Calculated distance to the site's neighbours and change in volume per atom of point defects in crystals that contain cobalt

Listed here are 7 point defects in crystals that contain cobalt together with their distance to the site's neighbours and change in volume per atom, each value having been calculated at the TPSS level in VASP 6.6.1.

| crystal | crystal structure | defect | mean distance to neighbours (Å) | change in volume (%) |
|---|---|---|---|---|
| CoNi4Si10 | I4/mmm | 10% As | 2.6136 | 3.26 |
| V6CoIr | Pm-3 | Fe-doped, cell of 32 atoms | 2.6056 | −0.01 |
| Al3CoNiRu | P3m1 | 25% Pd | 2.5537 | 0.75 |
| FeCo | CsCl type | 12.5% Sc | 2.5392 | 3.90 |
| CoSi2 | fluorite | 25% Cd | 2.5225 | 13.74 |
| TiCoSb | half-Heusler | Te-doped, cell of 24 atoms | 2.5136 | 0.11 |
| Al4Co3Ir | P4/mmm | 16.7% Mn | 2.4554 | 0.48 |

The change in volume per atom and the distance to the site's neighbours show no evident connection across these crystals. The change in volume per atom ranges from −0.01 % for Fe-doped V6CoIr to 13.74 % for CoSi2 with 25% Cd.